Calculations with MACE-MPA-0+D3(BJ) in MACE provided the formation energy and volume per atom for the 11 crystals of three elements in the following table.

| crystal | formation energy (eV/atom) | volume per atom (Å³) |
|---|---|---|
| PbZrO3 (Pnma) | -2.647 | 14.3 |
| Mg5CdO6 (Cm) | -2.543 | 12.5 |
| Mg2ZnO3 (P-3m1) | -2.475 | 9.5 |
| Mg5Zn3O8 (R3m) | -2.413 | 9.6 |
| SiGeO4 (Ima2) | -2.331 | 20.7 |
| Ge2CO6 (C2) | -1.552 | 11.4 |
| Mg4I5Br3 (Cm) | -1.537 | 31.8 |
| Mg2ZnS3 (P-3m1) | -1.269 | 16.6 |
| Mg2TeSe (P3m1) | -1.011 | 29.5 |
| GaCuBr4 (C2/m) | -0.810 | 24.9 |
| Zn2PCl (P3m1) | -0.466 | 22.3 |

For formation energy, the extremes are Zn2PCl with -0.466 eV/atom and PbZrO3 with -2.647 eV/atom. In general, a larger volume per atom goes with a higher formation energy in this table, though not in every case. One case against the tendency: PbZrO3, with a larger volume per atom than Mg5Zn3O8 (14.3 Å³ against 9.6 Å³), has a formation energy of -2.647 eV/atom, which is lower than the -2.413 eV/atom of Mg5Zn3O8. Averaged over the 6 crystals that contain oxygen, the formation energy is -2.327 eV/atom, compared with -1.019 eV/atom for the rest.